Listed below are 7 crystals of three elements together with their mean nearest-neighbour distance and formation energy. These values were obtained from calculations with SevenNet-l3i5 performed in SevenNet 0.13.0.

```
crystal	structure	mean nearest-neighbour distance (Å)	formation energy (eV/atom)
Ge2SnS3	I4/mmm	2.5997	-0.26
AlIn3P4	P-43m	2.4733	-0.34
GaInO3	cubic perovskite	2.0865	-1.10
Na3NbO8	I-42m	1.7754	-1.29
MgCd4O5	Cm	2.1351	-1.31
LiCu2F6	P321	1.9091	-1.80
Eu4Cl5F3	P-43m	2.8375	-2.83
```

The formation energy did not follow the mean nearest-neighbour distance in any recognizable way among these crystals. Among these crystals, Eu4Cl5F3 had the lowest formation energy (-2.83 eV/atom) and Ge2SnS3 the highest (-0.26 eV/atom).